Computed density of states near the Fermi level, density and mean nearest-neighbour distance for a set of crystals that contain nitrogen

Table 1 gives calculated values of density of states near the Fermi level, density and mean nearest-neighbour distance for 9 crystals that contain nitrogen. The calculations used vdW-DF-C09 and were run in SIESTA. The mean atomic mass is not a calculated result. It follows directly from the chemical formula.

```
crystal   structure  DOS within 0.2 eV of the Fermi level (states/eV per atom)  density (g/cm³)  mean nearest-neighbour distance (Å)  mean atomic mass (u)
GaB3SbN3       Pmm2                                                      0.146            3.127                                1.576                 33.24
HfTi3CN3       Amm2                                                      0.359            7.684                                2.133                 47.02
Ge3N2           R3m                                                      0.242            5.958                                2.135                 49.18
Ca3SnN        Pm-3m                                                      0.717            3.699                                2.622                 50.59
MoN       NiAs type                                                      0.811            9.123                                2.165                 54.98
AlWN2         P-3m1                                                      0.237           10.651                                2.068                 59.71
ZrHfTiN3       Imm2                                                      0.377            9.038                                2.193                 59.93
InBSbN          R3m                                                      0.125            6.194                                1.905                 65.35
InAg2IN2      I-4m2                                                      0.337            7.634                                2.356                 80.91
```

In most cases, a larger mean nearest-neighbour distance goes with a higher density of states near the Fermi level. A counterexample is found in InAg2IN2 and MoN. With 2.356 Å against 2.165 Å, InAg2IN2 has the larger mean nearest-neighbour distance. With 0.337 states/eV per atom against 0.811 states/eV per atom, its density of states near the Fermi level is still lower than that of MoN. At 2.622 Å, the mean nearest-neighbour distance of Ca3SnN is the largest in the set. At 1.576 Å, that of GaB3SbN3 is the smallest. With 2.135 Å and 2.165 Å, the mean nearest-neighbour distances of Ge3N2 and MoN are close. Their densities of states near the Fermi level of 0.242 states/eV per atom and 0.811 states/eV per atom are not.